### Point defects in crystals that contain nickel: calculated maximum atomic spin moment and density of states near the Fermi level

Here I collect 9 point defects in crystals that contain nickel and give their maximum atomic spin moment and density of states near the Fermi level, each calculated with r2SCAN using VASP. The crystal structures used here had already been relaxed with PBEsol.

| crystal | crystal structure | defect | max. spin moment of an atom (μB) | DOS within 0.4 eV of the Fermi level (states/eV per atom) |
|---|---|---|---|---|
| MnCoNi6 | P4/mmm | Co vacancy, cell of 31 atoms | 3.63 | 0.8 |
| FeCoNi | I4mm | 20% Zn | 2.81 | 0.7 |
| Fe2Ni3Pt3 | P4mm | 16.7% Au | 3.38 | 0.7 |
| AlNi3 | Cu3Au type | 11.1% Ge | 0.32 | 0.6 |
| Al3CoNi | R3m | 25% Zn | 1.73 | 0.5 |
| NiCu8Pt3 | Pmmm | 12.5% Co | 2.16 | 0.5 |
| Co2NiS4 | spinel | Cr-doped, cell of 28 atoms | 2.70 | 0.5 |
| FeNiB2 | C2/m | Fe-on-Ni antisite, cell of 24 atoms | 1.40 | 0.4 |
| Al3CoNiIr | P4mm | Ir-on-Co antisite, cell of 24 atoms | 0.85 | 0.3 |

The maximum atomic spin moment ranges from 0.32 μB for AlNi3 with 11.1% Ge to 3.63 μB for the Co vacancy in MnCoNi6. A higher density of states near the Fermi level usually goes with a larger maximum atomic spin moment here. AlNi3 with 11.1% Ge and Al3CoNi with 25% Zn go against this: with 0.6 states/eV per atom against 0.5 states/eV per atom, AlNi3 with 11.1% Ge has the higher density of states near the Fermi level, while its maximum atomic spin moment (0.32 μB) is smaller than that of Al3CoNi with 25% Zn (1.73 μB). Of the crystals in the table, 3 contain aluminium. Their mean maximum atomic spin moment is 0.97 μB, while the others average 2.68 μB.